Crystals that contain indium: effective hole mass and density

For 7 crystals that contain indium, effective hole mass and density were calculated with PBEsol, using VASP. The results are collected below.

```
crystal       structure  hole mass (mₑ)  density (g/cm³)
Al2InSb3          I-4m2           0.116              4.8
InCu2BTe4           I-4           0.154              6.3
Al3InHg2Te8          C2           0.203              5.9
Sc2AlGaInN5        Imm2           0.473              5.8
Li2AlInSe4          I-4           0.526              4.0
Sc2Al2GaInN6         P1           0.626              5.6
Sc3AlIn2N6         C2/m           0.682              5.9
```

The density ranges from 4.0 g/cm³ for Li2AlInSe4 to 6.3 g/cm³ for InCu2BTe4. No consistent trend connects the densities to the effective hole masses in this set.